This table summarises the formation energy and shear modulus of 12 crystals of three elements. The values are not measured but were calculated with PET-OMat-S in UPET.

```
crystal                formation energy (eV/atom)  shear modulus (GPa)
Li6ScPb (R-3m)                             -0.036                    8
HfAlPd (half-Heusler)                      -0.532                   10
Sc3SnC (Pm-3m)                             -0.815                   80
HfCuSn (P6_3/mmc)                          -0.237                   52
Ni2AgIr3 (P3m1)                             0.179                   86
Hf3VCo4 (Im-3m)                            -0.274                   61
Mg2HgAs2 (P3m1)                            -0.305                   14
Fe2CoNi2 (R3m)                              0.008                   61
Si7Ge8Sn (Pm)                               0.048                   48
Ti3TaSi4 (Pmmm)                            -0.457                   53
HfTiSi4 (P2/c)                             -0.496                   94
NbV2Ga (Ama2)                              -0.141                   33
```

Within this set, the highest shear modulus belongs to HfTiSi4 (94 GPa), while the lowest shear modulus is found for Li6ScPb (8 GPa). In these data, knowledge of the shear modulus gives little indication of the formation energy.